For 10 boron-doped crystals, the substitution energy and density of states near the Fermi level were calculated with PBEsol, using Quantum ESPRESSO. The results are collected in the table that follows.

| crystal | crystal structure | defect | substitution energy (eV) | DOS within 0.4 eV of the Fermi level (states/eV per atom) |
|---|---|---|---|---|
| Si2GeSnC2 | P3m1 | B-doped, cell of 24 atoms | -1.15 | 0.09 |
| Si3GeC2 | Pmm2 | B-doped, cell of 24 atoms | 0.24 | 0.11 |
| CdCO | I2_12_12_1 | B-doped, cell of 24 atoms | -2.35 | 0.17 |
| Si2GeC | P-4m2 | B-doped, cell of 32 atoms | -0.83 | 0.21 |
| WMoC2 | Pmm2 | B-doped, cell of 32 atoms | 0.74 | 0.24 |
| Zr3CN2 | I4/mmm | B-doped, cell of 30 atoms | 2.83 | 0.25 |
| TiTaCN | R3m | B-doped, cell of 28 atoms | 0.58 | 0.32 |
| Ta4NbC4 | I4/m | B-doped, cell of 36 atoms | 0.33 | 0.36 |
| Ti3CrN4 | P4/mmm | B-doped, cell of 32 atoms | 2.90 | 0.43 |
| Ti2TaWN4 | P3m1 | B-doped, cell of 32 atoms | 1.98 | 0.44 |

As a rule, though not without exceptions, the substitution energy rises with the density of states near the Fermi level. The tendency does not hold everywhere. For B-doped Ta4NbC4, the density of states near the Fermi level is 0.36 states/eV per atom, above the 0.24 states/eV per atom of B-doped WMoC2, but the substitution energy of B-doped Ta4NbC4, 0.33 eV, is lower than that of B-doped WMoC2, 0.74 eV. The 4 crystals that contain nitrogen have a mean substitution energy of 2.07 eV, the others one of -0.50 eV. The substitution energy ranges from -2.35 eV for B-doped CdCO to 2.90 eV for B-doped Ti3CrN4.

Only neutral defects are treated, and the energies assume that atoms are exchanged with the pure elements.